Listed here are 10 crystals that contain lead together with their refractive index and minimum direct gap, which were computed with r2SCAN using the unnamed code.

| crystal | long-wavelength refractive index | minimum direct gap (eV) |
|---|---|---|
| PbTiO3 (P4mm) | 2.4 | 3.179 |
| HfPbO3 (R3m) | 2.3 | 3.536 |
| PbIF (P4/nmm) | 2.3 | 2.428 |
| Ba2ZrPbO6 (Fm-3m) | 2.2 | 2.834 |
| Ba2PbO4 (I4/mmm) | 2.2 | 2.243 |
| CaPbO3 (R-3) | 2.1 | 2.221 |
| MoPb2O5 (C2/m) | 2.1 | 3.334 |
| Cs2Pb2O3 (R-3m) | 2.1 | 1.636 |
| Sr4SnPbO8 (C2/m) | 2.0 | 2.699 |
| CsRbPb2Cl6 (Pmn2_1) | 1.8 | 3.889 |

The minimum direct gap is largest for CsRbPb2Cl6, at 3.889 eV, and smallest for Cs2Pb2O3, at 1.636 eV. No consistent pattern links the refractive index to the minimum direct gap among the crystals listed.